Computed band gaps for crystals that contain titanium

Using LAK in VASP, band gaps were calculated for 10 crystals that contain titanium, and the table gives the results. The crystal structures were relaxed beforehand with another method, PBEsol. The column of mean atomic mass follows from the formula alone.

```
crystal,structure,mean atomic mass (u),band gap (eV)
Sc2Ti2O7,C2/m,27.1,4.337
TiSiN2O,Cc,24.0,3.023
HfTiSnPbO6,F-43m,64.8,2.672
TiO2,P4_2/mnm,26.6,2.373
Ti3GeO8,Cmmm,28.7,2.144
TiWN2,P4/mmm,64.9,0.000
Ti3Co3SiGe2,P-62m,54.9,0.000
HfTiW2O8,P1,60.2,0.000
Hf2TiNb2N5,Immm,66.1,0.000
LaTiO3,P3m1,47.0,0.000
```

A clear contrast appears between HfTiSnPbO6 and TiWN2: nearly equal in mean atomic mass (64.8 u, 64.9 u), they differ in band gap (2.672 eV, 0.000 eV). Crystals with a higher mean atomic mass mostly have a smaller band gap, though not without exceptions.

Against the trend, the band gap of HfTiSnPbO6 (2.672 eV) is larger than that of LaTiO3 (0.000 eV), even though the mean atomic mass of HfTiSnPbO6 is higher, 64.8 u against 47.0 u. Taking the 7 crystals that contain oxygen as one group, their mean band gap is 2.078 eV, against 0.000 eV for the rest.